Calculated density and mean nearest-neighbour distance for crystals of space group R-3 that contain fluorine

For this part of the report, 15 crystals of space group R-3 that contain fluorine were calculated with PET-OMAD-S in UPET 0.3.1, and their density and mean nearest-neighbour distance are given in the table. The mean atomic mass was not calculated in the runs. It was worked out from the chemical formula.

```
crystal  density (g/cm³)  mean atomic mass (u)  mean nearest-neighbour distance (Å)
BaSnF6              5.25                    46                               2.0846
ScInF6              3.50                    34                               2.0186
CdSnF6              4.59                    43                               2.0130
CdPtF6              6.26                    53                               1.9804
CdPdF6              5.04                    42                               1.9595
ZnPdF6              4.83                    36                               1.9367
LiAuF6              5.17                    40                               1.9277
MgPdF6              4.14                    31                               1.9266
LiTaF6              4.13                    38                               1.9238
GaInF6              4.63                    37                               1.9223
NaAsF6              2.94                    26                               1.8499
AlInF6              4.11                    32                               1.8482
AlGaF6              3.82                    26                               1.8246
LiAsF6              3.31                    24                               1.8137
LiPF6               2.78                    19                               1.6817
```

Of all the crystals in the table, BaSnF6 had the largest mean nearest-neighbour distance (2.0846 Å), and LiPF6 had the smallest mean nearest-neighbour distance (1.6817 Å). When the crystals were compared, those with a larger mean nearest-neighbour distance mostly also had a higher mean atomic mass. ScInF6 and LiAuF6 went against this. With 2.0186 Å, ScInF6 had a larger mean nearest-neighbour distance than LiAuF6, which had 1.9277 Å. Even so, the mean atomic mass of ScInF6, 34 u, was lower than that of LiAuF6, 40 u. A second departure from the tendency appeared for ZnPdF6 against LiTaF6. The larger mean nearest-neighbour distance belonged to ZnPdF6 (1.9367 Å, compared with 1.9238 Å for LiTaF6), but the mean atomic mass we calculated for ZnPdF6 (36 u) is lower than that for LiTaF6 (38 u).